Results for crystals of three elements: effective electron mass and longitudinal speed of sound

For each of 20 crystals of three elements, the workflow calculated the effective electron mass and longitudinal speed of sound with PBEsol, using VASP. The results are collected in the following table.

| crystal | electron mass (mₑ) | longitudinal speed of sound (km/s) |
|---|---|---|
| ZrSnS4 (I-4) | 0.660 | 2.336 |
| KHgS (C2/m) | 0.336 | 2.853 |
| KLi3I4 (Pm-3m) | 0.305 | 2.909 |
| KNaTe (P4/nmm) | 0.216 | 3.177 |
| MgCd2Te3 (P3m1) | 0.089 | 3.339 |
| ZnSO4 (I-4) | 0.587 | 3.389 |
| SrAsH (R3m) | 0.344 | 3.966 |
| Mg3TeSe2 (I-4m2) | 0.186 | 4.204 |
| Mg4TeSe3 (P3m1) | 0.187 | 4.243 |
| Ba3CdF8 (Pm-3m) | 0.547 | 4.350 |
| KLuS2 (R-3m) | 0.495 | 4.378 |
| SrCu2O2 (I4_1/amd) | 0.299 | 4.625 |
| NaInF4 (R-3m) | 0.542 | 4.643 |
| LuVS4 (I4_1/amd) | 0.495 | 4.671 |
| Mg2TeSe (R-3m) | 0.242 | 4.808 |
| Zn3CdS4 (P-43m) | 0.155 | 5.016 |
| NaLi2F3 (Immm) | 0.713 | 6.428 |
| TiSO (P2_13) | 1.070 | 7.580 |
| Si2SnN4 (P2_1/m) | 0.395 | 7.976 |
| B3AsP2 (Pmm2) | 0.301 | 9.682 |

Looking at the effective electron mass column, TiSO stands at the top with 1.070 mₑ, whereas MgCd2Te3, at 0.089 mₑ, has the smallest effective electron mass of the table. The effective electron mass gives little indication of the longitudinal speed of sound here, since the two do not follow each other in any clear way. The comparison of KLi3I4 with B3AsP2 shows that nearly equal effective electron mass (0.305 mₑ against 0.301 mₑ) can come with a clearly different longitudinal speed of sound (2.909 km/s against 9.682 km/s). A mean effective electron mass of 0.184 mₑ is found for the 5 crystals that contain tellurium, and one of 0.483 mₑ for the remaining crystals.